This memo covers 17 crystals of space group Cm. Their formation energy, volume per atom, shear modulus and minimum optical phonon frequency were calculated with UPET using PET-MAD-S 1.6, and the results are tabulated below.

```
crystal         formation energy (eV/atom)  volume per atom (Å³)  shear modulus (GPa)  min. optical phonon at Γ (cm⁻¹)
Ga2B3N5                             -0.811                  7.81                203.9                           162.20
Hf2Ti2CN3                           -1.769                 10.82                159.0                           123.12
ScGa5N6                             -0.857                 11.85                 89.9                           115.44
VWSi3Ge                             -0.245                 13.34                152.9                           173.05
ScAlIn4N6                           -0.630                 14.44                 61.3                            90.21
Al2PN                               -0.981                 14.70                 73.8                           148.02
Ga2InAsN2                           -0.261                 15.93                 57.0                            96.93
Li4Cu3Au3Ge2                        -0.234                 16.13                 30.6                            17.73
TaWMo2As6                           -0.289                 18.13                 69.7                            84.90
TaNb3Sb2As2                         -0.439                 19.38                 76.4                            95.60
Si7Ge5                               0.020                 21.18                 50.9                            69.81
Mg10Al3Cd                           -0.009                 21.36                 23.0                            55.64
Hf2Pt2SeS7                          -1.033                 21.87                 24.5                            35.43
Zn2Cd2HgS5                          -0.772                 22.98                 20.8                            24.32
In7As3P4                            -0.374                 26.84                 27.4                            47.34
Al2GaIn3Sb3As3                      -0.274                 28.66                 25.5                            47.06
Si2Ge3Pb5                            0.279                 31.28                 21.6                            34.04
```

VWSi3Ge shows the highest minimum optical phonon frequency in the table, at 173.05 cm⁻¹, whilst Li4Cu3Au3Ge2 shows the lowest, at 17.73 cm⁻¹. On the whole, crystals with a higher shear modulus also have a higher minimum optical phonon frequency. Li4Cu3Au3Ge2 and Mg10Al3Cd are an exception: the shear modulus of Li4Cu3Au3Ge2 is higher (30.6 GPa against 23.0 GPa), but its minimum optical phonon frequency of 17.73 cm⁻¹ is lower than that of Mg10Al3Cd (55.64 cm⁻¹). For the 6 entries that contain nitrogen, the mean minimum optical phonon frequency is 122.65 cm⁻¹. The remaining entries have a mean of 62.27 cm⁻¹.